**Point defects in crystals that contain gold: change in volume per atom, distance to the site's neighbours and density of states near the Fermi level**

For 9 point defects in crystals that contain gold, the change in volume per atom, distance to the site's neighbours and density of states near the Fermi level were calculated in the unnamed plane-wave code at the HSE06 level and are listed in the table.

| crystal | crystal structure | defect | change in volume (%) | mean distance to neighbours (Å) | DOS within 0.4 eV of the Fermi level (states/eV per atom) |
|---|---|---|---|---|---|
| Ti3Au | Pm-3n | Cd-doped, cell of 64 atoms | 0.432 | 2.88 | 0.6 |
| LaNiAuSn2 | Cmme | Sb-doped, cell of 30 atoms | −0.015 | 2.75 | 0.3 |
| AuSn | NiAs type | 6.25% Y | 0.412 | 2.97 | 0.3 |
| In3Au4Sn3 | P3m1 | 25% Pt | −2.983 | 2.77 | 0.3 |
| Au5Sn | R32 | Ta-doped, cell of 24 atoms | 0.014 | 2.92 | 0.3 |
| K2AuBr4 | P4/mmm | Ca-doped, cell of 28 atoms | −2.165 | 3.12 | 0.2 |
| Cu3Au | Cu3Au type | In-doped, cell of 32 atoms | 0.837 | 2.70 | 0.2 |
| AgAu3 | I4/mmm | Li-doped, cell of 32 atoms | −0.625 | 2.88 | 0.2 |
| Zn5Au | P-62m | 6.67% Al | 1.583 | 2.80 | 0.2 |

The distance to the site's neighbours is largest for Ca-doped K2AuBr4 and smallest for In-doped Cu3Au, with values of 3.12 Å and 2.70 Å. Knowing the change in volume per atom of a crystal in this table says little about its distance to the site's neighbours.